# Table of density of states near the Fermi level and defect formation energy for zirconium vacancies

For 11 zirconium vacancies, the density of states near the Fermi level and defect formation energy were computed with PBE using VASP 6.6.1, and the results are collected in the following table.

```
crystal  crystal structure                                                                    defect  DOS within 0.4 eV of the Fermi level (states/eV per atom)  defect formation energy (eV)
ZrB2                P6/mmm                                              Zr vacancy, cell of 23 atoms                                                       0.18                          5.76
Zr2CN                P-3m1                        Zr vacancy (next to 3 C and 3 N), cell of 35 atoms                                                       0.25                          5.90
ZrTa2C3               Immm                                              Zr vacancy, cell of 29 atoms                                                       0.25                          5.30
Zr4C3N               Pm-3m                                Zr vacancy (next to 6 C), cell of 31 atoms                                                       0.27                          8.15
ZrN                   Cmcm  Zr vacancy, +2.25% biaxial strain in the (10-10) plane, cell of 31 atoms                                                       0.31                          4.12
ZrAl3               I4/mmm                                              Zr vacancy, cell of 31 atoms                                                       0.31                          0.78
ZrTiN2               P-6m2                                              Zr vacancy, cell of 35 atoms                                                       0.33                          3.53
ZrMoSi                Fmmm                                              Zr vacancy, cell of 23 atoms                                                       0.71                          1.73
YZrCl2                   –                                       Zr vacancy, sheet, cell of 35 atoms                                                       0.75                          2.49
ZrHf               WC type                                              Zr vacancy, cell of 35 atoms                                                       1.03                          2.12
Zr                     hcp                                              Zr vacancy, cell of 35 atoms                                                       1.15                          2.06
```

The lowest defect formation energy was calculated for the Zr vacancy in ZrAl3, 0.78 eV, whereas the Zr vacancy in Zr4C3N reaches the highest defect formation energy in the set, 8.15 eV. The defect formation energies roughly run against the densities of states near the Fermi level, with the lower defect formation energies found mostly among the crystals of higher density of states near the Fermi level. This does not hold for the Zr vacancy in YZrCl2 compared with the Zr vacancy in ZrAl3. With a higher density of states near the Fermi level, 0.75 states/eV per atom versus 0.31 states/eV per atom, the Zr vacancy in YZrCl2 nonetheless has a higher defect formation energy, 2.49 eV versus 0.78 eV. For the subset of 3 crystals that contain carbon, the average defect formation energy amounts to 6.45 eV, whereas the other crystals average 2.82 eV. The defect energies are for neutral defects, with atoms exchanged with the pure elements.